We report the volume per atom and formation energy of 12 crystals that contain hafnium. Each value was calculated with MACE-MPA-0, as implemented in MACE.

| crystal | volume per atom (Å³) | formation energy (eV/atom) |
|---|---|---|
| ZrHf2SiO8 (P-4m2) | 10.98 | -3.133 |
| ZrHfO4 (Pban) | 11.54 | -3.587 |
| BaHfTi2O6 (P4/mmm) | 12.19 | -2.863 |
| Y4Hf3SnO14 (R-3m) | 13.20 | -3.476 |
| Hf3N2 (R-3c) | 13.95 | -1.496 |
| HfPbO3 (P4mm) | 14.58 | -2.728 |
| HfAlCoRh (P4mm) | 14.59 | -0.734 |
| BaHf2PbO6 (Pm) | 14.77 | -3.126 |
| HfNbSi2 (Pmmm) | 16.63 | -0.383 |
| HfPtSi (half-Heusler) | 18.80 | -1.016 |
| HfAs (P6_3/mmc) | 19.97 | -0.987 |
| Hf3Nb2Se10 (I4/mmm) | 22.83 | -0.742 |

The volume per atom is largest for Hf3Nb2Se10 (22.83 Å³) and smallest for ZrHf2SiO8 (10.98 Å³). The volume per atom mostly increases together with the formation energy. The trend does not hold for Hf3N2 and BaHf2PbO6. Although the formation energy of Hf3N2 is higher (-1.496 eV/atom compared with -3.126 eV/atom), its volume per atom is smaller, at 13.95 Å³ against 14.77 Å³.